### Density and mean nearest-neighbour distance in crystals of space group C2/m that contain platinum

Listed below are 12 crystals of space group C2/m that contain platinum with their density and mean nearest-neighbour distance, as computed with EAM in LAMMPS 22 Jul 2025. The mean atomic mass is not a result of the calculations. It follows from the chemical formula.

```
crystal     density (g/cm³)  mean nearest-neighbour distance (Å)  mean atomic mass (u)
PdPt4                  19.7                                2.755                   177
Pd3Pt2                 16.0                                2.724                   142
FeCo6Pt7               16.4                                2.612                   127
Fe4NiPd2Pt             11.3                                2.595                    86
CoNi6Pt7               16.7                                2.590                   127
Ni8Pd3Pt               11.1                                2.556                    82
Cu3Pt                  13.5                                2.532                    96
FePt                   16.4                                2.525                   125
Ni3Pt2                 15.5                                2.522                   113
Co4NiPt2               13.4                                2.495                    98
Ni7Pt                  11.3                                2.475                    76
Fe9CoPt2               11.4                                2.446                    79
```

In general, the mean nearest-neighbour distance is larger where the mean atomic mass is higher. Contrary to this tendency, the mean nearest-neighbour distance of FePt (2.525 Å) is smaller than that of Fe4NiPd2Pt (2.595 Å), even though the mean atomic mass of FePt (125 u) is higher than that of Fe4NiPd2Pt (86 u). The tendency is also not followed by Ni3Pt2 relative to Ni8Pd3Pt: with a higher mean atomic mass (113 u as opposed to 82 u), Ni3Pt2 has a smaller mean nearest-neighbour distance (2.522 Å as opposed to 2.556 Å). Of the crystals listed, PdPt4 has the largest mean nearest-neighbour distance (2.755 Å) and Fe9CoPt2 the smallest (2.446 Å).